The table lists the density of states near the Fermi level, density and mean nearest-neighbour distance of 13 crystals of space group P-3m1, calculated with rev-vdW-DF2 in VASP.

| crystal | DOS within 0.2 eV of the Fermi level (states/eV per atom) | density (g/cm³) | mean nearest-neighbour distance (Å) |
|---|---|---|---|
| PbP | 0.57 | 8.2 | 2.791 |
| Zr3Te2Se4 | 0.23 | 5.9 | 2.766 |
| PdMoTe4 | 0.65 | 7.8 | 2.726 |
| Hf3Te2Se4 | 0.19 | 7.7 | 2.719 |
| Ti3Te2Se4 | 0.42 | 5.6 | 2.600 |
| VPt2Se6 | 0.41 | 8.1 | 2.531 |
| PtSeS | 0.17 | 8.7 | 2.460 |
| Ga2SeS2 | 0.45 | 4.1 | 2.332 |
| Co2PtSi6 | 0.26 | 6.4 | 2.308 |
| Al2PN | 0.30 | 3.5 | 2.212 |
| Cr2Ge2O5 | 0.52 | 5.2 | 2.056 |
| BaGa2H2 | 0.05 | 5.4 | 1.894 |
| CoH2O2 | 0.92 | 4.0 | 1.202 |

As a tendency, the density grows with the mean nearest-neighbour distance across these crystals. Compare Zr3Te2Se4 and PtSeS: the mean nearest-neighbour distance is 2.766 Å for Zr3Te2Se4 and 2.460 Å for PtSeS, yet the density of Zr3Te2Se4, 5.9 g/cm³, is lower than that of PtSeS, 8.7 g/cm³. A mean density of 7.7 g/cm³ holds for the 3 crystals that contain platinum, and a mean of 5.7 g/cm³ for all others. Down one group, with everything else unchanged, the density rises throughout: Ti3Te2Se4 5.6 g/cm³, Zr3Te2Se4 5.9 g/cm³, Hf3Te2Se4 7.7 g/cm³. Of all entries, PtSeS has the highest density, 8.7 g/cm³, and Al2PN the lowest, 3.5 g/cm³.